**Table of minimum direct gaps for crystals that contain aluminium**

What follows is a table of minimum direct gaps for 10 crystals that contain aluminium, computed with PBEsol in Quantum ESPRESSO. Only the mean atomic mass is not a calculated value here. It is taken from the formula of each crystal.

```
crystal     structure  minimum direct gap (eV)  mean atomic mass (u)
Al3NO3           R-3m                      4.1                 20.42
Sc2AlN3            Cm                      2.2                 26.49
AlP          P4_2/mnm                      1.7                 28.98
ScAl2InN4       P-42m                      2.6                 33.72
Al2GaInN4        Amm2                      1.6                 36.82
Al4GaAs2P3        R3m                      1.6                 42.04
AlGa5P4N2          Cm                      0.3                 43.96
ScAlTeC           R3m                      0.8                 52.89
Al7Sb2As5         R3m                      0.6                 57.64
AlGa3As3P         R3m                      0.9                 61.49
```

There is a tendency for a larger minimum direct gap to go with a lower mean atomic mass. It is a tendency, not a strict rule. Compare AlGa3As3P with AlGa5P4N2: the minimum direct gap is 0.9 eV for AlGa3As3P and 0.3 eV for AlGa5P4N2, so AlGa3As3P has the larger minimum direct gap. Even so, its mean atomic mass of 61.49 u is higher than the 43.96 u of AlGa5P4N2. Al3NO3 has the largest minimum direct gap in the table, at 4.1 eV. The smallest minimum direct gap belongs to AlGa5P4N2, at 0.3 eV.